### Results for films with (110) faces: ionisation energy, band gap and electron affinity

Below are the ionisation energy, band gap and electron affinity of 10 films with (110) faces. All values were calculated with MS2 using GPAW. All calculations start from structures relaxed with PBEsol.

| crystal | crystal structure | film | ionisation energy (eV) | band gap (eV) | electron affinity (eV) |
|---|---|---|---|---|---|
| GaIn2N3(110) | – | 11 Å, Ga at the surface | 5.659 | 0.5 | 5.18 |
| Cs2SiF6(110) | Fm-3m | 12.5 Å | 8.016 | 7.1 | 0.95 |
| InAs(110) | zinc blende | 12.9 Å | 5.012 | 0.8 | 4.21 |
| CsLi2Cl3(110) | Cmcm | 21.9 Å | 7.188 | 6.1 | 1.08 |
| PbS(110) | rock salt | 12.5 Å | 4.597 | 1.1 | 3.46 |
| GaAs(110) | zinc blende | 10.0 Å | 5.113 | 0.9 | 4.26 |
| GaN(110) | zinc blende | 9.5 Å | 5.920 | 1.8 | 4.13 |
| GaP(110) | zinc blende | 11.5 Å | 5.584 | 1.3 | 4.26 |
| LiAgCl2(110) | P4/mmm | 10.7 Å | 5.101 | 1.8 | 3.32 |
| CsCl(110) | rock salt | 14.6 Å | 5.690 | 4.9 | 0.82 |

The table shows a tendency for a larger electron affinity to go along with a smaller band gap. Not every pair follows this. For GaP(110), the electron affinity is larger than for InAs(110) (4.26 eV against 4.21 eV), but the band gap is larger (1.3 eV against 0.8 eV). Of all entries, Cs2SiF6(110) has the largest band gap, at 7.1 eV, and GaIn2N3(110) the smallest, at 0.5 eV. Averaged over the 3 crystals that contain caesium, the band gap is 6.0 eV. For the rest it is 1.2 eV.